We ran PW91 calculations in SIESTA for 10 crystals that contain strontium. The table shows the resulting band gap and volume per atom. The mean atomic mass follows directly from each formula.

```json
[
  {"crystal": "SrSi6", "structure": "Cmcm", "band gap (eV)": 0.000, "volume per atom (Å³)": 19.678, "mean atomic mass (u)": 36.6},
  {"crystal": "Sr2ZrTiO6", "structure": "I4/m", "band gap (eV)": 2.571, "volume per atom (Å³)": 13.189, "mean atomic mass (u)": 41.0},
  {"crystal": "SrCd3F8", "structure": "Pm-3m", "band gap (eV)": 3.425, "volume per atom (Å³)": 14.395, "mean atomic mass (u)": 48.1},
  {"crystal": "Sr2CaN2", "structure": "I4/mmm", "band gap (eV)": 0.000, "volume per atom (Å³)": 22.477, "mean atomic mass (u)": 48.7},
  {"crystal": "Sr2ZnN2", "structure": "I4/mmm", "band gap (eV)": 0.672, "volume per atom (Å³)": 19.246, "mean atomic mass (u)": 53.7},
  {"crystal": "BaSrZrHfO6", "structure": "Pmmm", "band gap (eV)": 3.315, "volume per atom (Å³)": 14.651, "mean atomic mass (u)": 59.1},
  {"crystal": "Sr2TiIrS6", "structure": "I4/m", "band gap (eV)": 0.000, "volume per atom (Å³)": 21.033, "mean atomic mass (u)": 60.8},
  {"crystal": "Sr2TiNbSe6", "structure": "P4/mmm", "band gap (eV)": 0.000, "volume per atom (Å³)": 26.435, "mean atomic mass (u)": 79.0},
  {"crystal": "Sr2HgN2", "structure": "I4/mmm", "band gap (eV)": 0.268, "volume per atom (Å³)": 20.352, "mean atomic mass (u)": 80.8},
  {"crystal": "SrZn2Sb2", "structure": "P-3m1", "band gap (eV)": 0.000, "volume per atom (Å³)": 28.056, "mean atomic mass (u)": 92.4}
]
```

In this table, the volume per atom tends to drop as the band gap rises. The tendency does not hold for SrCd3F8 compared with Sr2ZrTiO6. SrCd3F8 has the larger band gap, 3.425 eV against 2.571 eV. Its volume per atom of 14.395 Å³ is still larger than the 13.189 Å³ of Sr2ZrTiO6.

PW91 usually underestimates band gaps relative to measurements.